Band gap and layer spacing across sheets that contain oxygen

We calculate the band gap and layer spacing of 7 sheets that contain oxygen with vdW-DF-cx, using SIESTA 5.4.2, and collect the results below.

| crystal | form | band gap (eV) | layer spacing (Å) |
|---|---|---|---|
| CaH2O2 | 2 layers | 4.1 | 4.75 |
| SnO | 3 layers | 0.5 | 4.79 |
| ScHO2 | 2 layers | 4.5 | 6.34 |
| LaIO | 2 layers | 3.3 | 8.97 |
| ZrMo2O8 | 3 layers | 3.0 | 5.73 |
| CuSnO2 | 4 layers | 0.0 | 3.85 |
| CoO2 | 2 layers | 0.0 | 4.17 |

Crystals with a larger band gap mostly have a larger layer spacing as well. CaH2O2 and ZrMo2O8 go the other way. CaH2O2 has the larger band gap, 4.1 eV against 3.0 eV, and still its layer spacing is smaller, 4.75 Å against 5.73 Å.